The minimum optical phonon frequency, minimum direct gap, maximum zone-centre phonon frequency without LO shift and electronic permittivity of 10 crystals of three elements were calculated with SOGGA in VASP, and the results are collected in the following table.

```
crystal,min. optical phonon at Γ (cm⁻¹),minimum direct gap (eV),"max. phonon at Γ, no LO shift (cm⁻¹)",electronic relative permittivity
LiNbO2 (P6_3/mmc),73.05,1.675,708,8.5
LaScO3 (P-6m2),112.71,1.902,650,4.0
LaLuO3 (P-6m2),84.78,1.975,626,3.8
BaTiO3 (P4mm),-106.10,2.129,504,6.4
TaAgO3 (cubic perovskite),41.50,2.132,569,6.8
RbTaO3 (cubic perovskite),-60.28,2.457,490,5.8
LiTaO3 (cubic perovskite),-225.12,3.054,616,5.3
BaTiO3 (R-3),111.10,3.608,683,5.0
MgTiO3 (R-3),223.64,3.624,703,4.8
SrTiO3 (R-3),135.22,3.725,690,4.7
```

If we order the crystals by maximum zone-centre phonon frequency without LO shift, the minimum optical phonon frequency mostly increases along the list, so a higher maximum zone-centre phonon frequency without LO shift tends to come with a higher minimum optical phonon frequency. LiNbO2 and LaScO3 go against this tendency. LiNbO2 has the higher maximum zone-centre phonon frequency without LO shift (708 cm⁻¹ against 650 cm⁻¹), yet its minimum optical phonon frequency is lower: 73.05 cm⁻¹ against 112.71 cm⁻¹. A second exception appears when LiTaO3 is compared with RbTaO3. LiTaO3 has the higher maximum zone-centre phonon frequency without LO shift (616 cm⁻¹ against 490 cm⁻¹), yet its minimum optical phonon frequency of -225.12 cm⁻¹ is lower than the -60.28 cm⁻¹ found for RbTaO3. Averaging the minimum optical phonon frequency over the 3 crystals that contain tantalum gives -81.30 cm⁻¹, compared with 90.63 cm⁻¹ for the rest. Some of the phonon frequencies listed in the table are negative. These are imaginary frequencies written with a minus sign, and their presence means that the structure, as given, is not stable.